### Point defects in crystals that contain tin: outward shift of the neighbours and maximum shift of a host atom

Calculations with GFN1-xTB, performed in tblite, provide the outward shift of the neighbours and maximum shift of a host atom of the 17 point defects in crystals that contain tin gathered in the following table.

| crystal | crystal structure | defect | mean outward shift of neighbours (Å) | max. shift of a host atom (Å) |
|---|---|---|---|---|
| Si3Ge4Sn | R3m | Ge vacancy (site 1 of 4), cell of 31 atoms | -0.7 | 2.3 |
| Si2Ge5Sn | P3m1 | Ge vacancy (next to 4 Si), cell of 31 atoms | -0.6 | 2.3 |
| SiGeSn | P3m1 | Si vacancy (next to 3 Si and 1 Sn), cell of 23 atoms | -0.5 | 2.1 |
| Ge5Sn3 | P3m1 | Sn vacancy (next to 3 Ge and 1 Sn), cell of 31 atoms | -0.7 | 1.7 |
| Si5Sn3 | P3m1 | Si vacancy (site 4 of 5), cell of 31 atoms | -0.5 | 1.6 |
| Si5Ge7Sn2 | Imm2 | Ge vacancy (site 2 of 4), cell of 27 atoms | -0.4 | 1.5 |
| SiSn | Imm2 | Si vacancy (site 1 of 3), cell of 29 atoms | -0.6 | 0.9 |
| SiGe2Sn | P3m1 | Sn vacancy, cell of 35 atoms | -0.7 | 0.9 |
| Sn | diamond | Sn vacancy, cell of 31 atoms | -0.9 | 0.9 |
| Si2Sn | Imm2 | Si vacancy (next to 2 Si and 2 Sn), cell of 29 atoms | -0.3 | 0.7 |
| SiGe4Sn3 | Cm | Sn vacancy (site 2 of 3), cell of 31 atoms | -0.3 | 0.6 |
| Ge4SnC3 | P3m1 | C vacancy (site 3 of 3), cell of 31 atoms | 0.4 | 0.4 |
| Si4Ge5Sn | Imm2 | Si vacancy (site 2 of 2), cell of 29 atoms | -0.2 | 0.3 |
| Si2Ge9Sn | P3m1 | Sn-on-Si antisite (site 1 of 2), cell of 36 atoms | 0.2 | 0.2 |
| Ge3Sn | P6_3mc | Ge-on-Sn antisite, cell of 32 atoms | -0.1 | 0.2 |
| Ge7Sn | P-43m | Ge vacancy (next to 4 Ge), cell of 31 atoms | -0.1 | 0.1 |
| Ge9Sn | R3m | Ge vacancy (site 5 of 9), cell of 29 atoms | -0.1 | 0.1 |

The outward shift of the neighbours and the maximum shift of a host atom broadly move in opposite directions: where the outward shift of the neighbours is larger, the maximum shift of a host atom is usually smaller. An example of an exception is provided by the Si vacancy in SiGeSn and the Sn vacancy in Sn. The outward shift of the neighbours is larger for the Si vacancy in SiGeSn (-0.5 Å) than for the Sn vacancy in Sn (-0.9 Å), but the maximum shift of a host atom is larger for the Si vacancy in SiGeSn, at 2.1 Å against 0.9 Å.